The table below lists the maximum zone-centre phonon frequency without LO shift, mean nearest-neighbour distance and formation energy of 9 crystals that contain silicon, as calculated with PET-OMat-S in UPET.

```json
[
  {"crystal": "SiGe3SnPbN8", "structure": "Pm", "max. phonon at Γ, no LO shift (cm⁻¹)": 866, "mean nearest-neighbour distance (Å)": 1.865, "formation energy (eV/atom)": 0.08},
  {"crystal": "TiCrSiC3", "structure": "P3m1", "max. phonon at Γ, no LO shift (cm⁻¹)": 752, "mean nearest-neighbour distance (Å)": 1.927, "formation energy (eV/atom)": 0.09},
  {"crystal": "SiSnPbC", "structure": "Pmm2", "max. phonon at Γ, no LO shift (cm⁻¹)": 847, "mean nearest-neighbour distance (Å)": 2.211, "formation energy (eV/atom)": 0.40},
  {"crystal": "Si9Ge", "structure": "I-4", "max. phonon at Γ, no LO shift (cm⁻¹)": 499, "mean nearest-neighbour distance (Å)": 2.372, "formation energy (eV/atom)": 0.01},
  {"crystal": "TiCo2MoSi2", "structure": "P2_1/m", "max. phonon at Γ, no LO shift (cm⁻¹)": 435, "mean nearest-neighbour distance (Å)": 2.374, "formation energy (eV/atom)": -0.68},
  {"crystal": "Si4Ge", "structure": "R3m", "max. phonon at Γ, no LO shift (cm⁻¹)": 491, "mean nearest-neighbour distance (Å)": 2.375, "formation energy (eV/atom)": 0.01},
  {"crystal": "TaNi6Ir2Si3", "structure": "Pm", "max. phonon at Γ, no LO shift (cm⁻¹)": 403, "mean nearest-neighbour distance (Å)": 2.385, "formation energy (eV/atom)": -0.45},
  {"crystal": "VW2Si5Ge", "structure": "I4mm", "max. phonon at Γ, no LO shift (cm⁻¹)": 405, "mean nearest-neighbour distance (Å)": 2.595, "formation energy (eV/atom)": -0.30},
  {"crystal": "Hf2SiGe", "structure": "Pmc2_1", "max. phonon at Γ, no LO shift (cm⁻¹)": 337, "mean nearest-neighbour distance (Å)": 2.633, "formation energy (eV/atom)": -0.70}
]
```

A higher maximum zone-centre phonon frequency without LO shift is usually accompanied by a higher formation energy in this table. Not every crystal fits. SiGe3SnPbN8 has a higher maximum zone-centre phonon frequency without LO shift than TiCrSiC3 (866 cm⁻¹ against 752 cm⁻¹), but a lower formation energy (0.08 eV/atom against 0.09 eV/atom). Among the crystals in the table, SiSnPbC has the highest formation energy, at 0.40 eV/atom, while Hf2SiGe has the lowest, at -0.70 eV/atom.